For 12 crystals that contain zirconium, the table lists minimum direct gap, density and volume per atom. These are calculated values, obtained with PW91 in VASP. The mean atomic masses come straight from the chemical formulae rather than from the calculations. With PW91, volumes usually come out slightly too large, so the densities are slightly underestimated.

| crystal | structure | minimum direct gap (eV) | mean atomic mass (u) | density (g/cm³) | volume per atom (Å³) |
|---|---|---|---|---|---|
| ZrSi3O8 | P2/m | 1.3 | 25.3 | 4.55 | 9.23 |
| ZrTiO4 | P-4m2 | 2.4 | 33.8 | 5.19 | 10.84 |
| ZrHfS4 | P-4m2 | 0.9 | 66.3 | 5.33 | 20.65 |
| ZrO2 | P4_2/nmc | 4.1 | 41.1 | 5.92 | 11.52 |
| Ba3ZrTi2O9 | P-3m1 | 2.2 | 49.5 | 5.98 | 13.75 |
| BaZrO3 | cubic perovskite | 3.4 | 55.3 | 6.05 | 15.18 |
| ZrPbSeO2 | P4/mmm | 1.2 | 81.9 | 7.05 | 19.29 |
| ZrTiPb2O6 | Amm2 | 2.2 | 64.9 | 7.59 | 14.21 |
| ZrTiPb2O6 | P4mm | 2.9 | 64.9 | 7.60 | 14.20 |
| ZrTiPb2O6 | R3m | 2.8 | 64.9 | 7.80 | 13.83 |
| ZrHfSnO6 | P3m1 | 3.0 | 53.8 | 8.04 | 11.12 |
| ZrHfO4 | P-4m2 | 4.3 | 55.6 | 8.13 | 11.36 |

On the whole, crystals with a larger volume per atom also have a higher mean atomic mass, though not without exceptions. Take BaZrO3 and ZrTiPb2O6 (R3m), which do not fit: the volume per atom of BaZrO3 is larger (15.18 Å³, against 13.83 Å³ for ZrTiPb2O6 (R3m)), whilst its mean atomic mass is lower (55.3 u, against 64.9 u).